### Density of states near the Fermi level, formation energy and volume per atom computed for crystals of space group R-3m

For 14 crystals of space group R-3m I have put together the density of states near the Fermi level, formation energy and volume per atom below. None of these numbers are measured. They come from PBEsol calculations run in GPAW 26.7.0.

| crystal | DOS within 0.2 eV of the Fermi level (states/eV per atom) | formation energy (eV/atom) | volume per atom (Å³) |
|---|---|---|---|
| MnMo | 1.39 | 0.353 | 13.18 |
| SrLa | 1.71 | 0.170 | 41.05 |
| NbRu | 1.24 | 0.069 | 15.41 |
| ReW4 | 0.66 | 0.041 | 15.48 |
| ZnCoTe2 | 0.64 | -0.062 | 20.01 |
| Zr2V3Ni | 1.15 | -0.149 | 15.49 |
| Ti2Mo3 | 0.95 | -0.155 | 15.33 |
| ZnSnTe2 | 0.32 | -0.212 | 26.29 |
| Li4InAgGe2 | 0.32 | -0.255 | 15.75 |
| Pd3Bi2Te2 | 0.40 | -0.275 | 22.19 |
| TiCrC2 | 0.48 | -0.426 | 8.97 |
| BePbS2 | 0.09 | -0.447 | 18.06 |
| TaNbP2 | 0.72 | -0.601 | 15.82 |
| PtSnO2 | 0.40 | -0.683 | 14.42 |

MnMo has the highest formation energy in the table, at 0.353 eV/atom. The lowest formation energy belongs to PtSnO2, at -0.683 eV/atom. On the whole, the formation energy goes up with the density of states near the Fermi level: where the density of states near the Fermi level is higher, the formation energy is mostly higher too. The tendency does not hold for TaNbP2 and ZnSnTe2. Although TaNbP2 has a higher density of states near the Fermi level (0.72 states/eV per atom against 0.32 states/eV per atom), its formation energy (-0.601 eV/atom) is lower than that of ZnSnTe2 (-0.212 eV/atom).